Results for crystals that contain carbon: density of states near the Fermi level, mean nearest-neighbour distance and Fermi velocity

This section reports calculated density of states near the Fermi level, mean nearest-neighbour distance and Fermi velocity for 10 crystals that contain carbon. All values were obtained with PBEsol as implemented in GPAW.

```
crystal,DOS within 0.2 eV of the Fermi level (states/eV per atom),mean nearest-neighbour distance (Å),mean Fermi velocity (×10⁵ m/s)
TiRuCN (R3m),0.688,2.014,2.34
TaWC2 (P-6m2),0.380,2.101,6.57
WMoC (R3m),0.489,2.108,5.82
HfCrCN (P3m1),0.420,2.111,3.06
TaNbC2 (P-3m1),0.448,2.128,4.33
GeC (rock salt),0.415,2.173,6.96
NbVPC (R3m),0.580,2.200,3.49
ZrMoSnC (Pmm2),0.894,2.244,3.02
TaMoCS (P3m1),0.437,2.288,5.16
HfC (NiAs type),0.228,2.355,4.86
```

There is a general tendency for the Fermi velocity to be lower in crystals with a higher density of states near the Fermi level. Not every pair follows the trend, however. WMoC has a higher density of states near the Fermi level than HfCrCN, with 0.489 states/eV per atom compared with 0.420 states/eV per atom, but its Fermi velocity of 5.82 ×10⁵ m/s is higher than the 3.06 ×10⁵ m/s of HfCrCN. Of the crystals in the table, GeC has the highest Fermi velocity at 6.96 ×10⁵ m/s, and TiRuCN the lowest at 2.34 ×10⁵ m/s.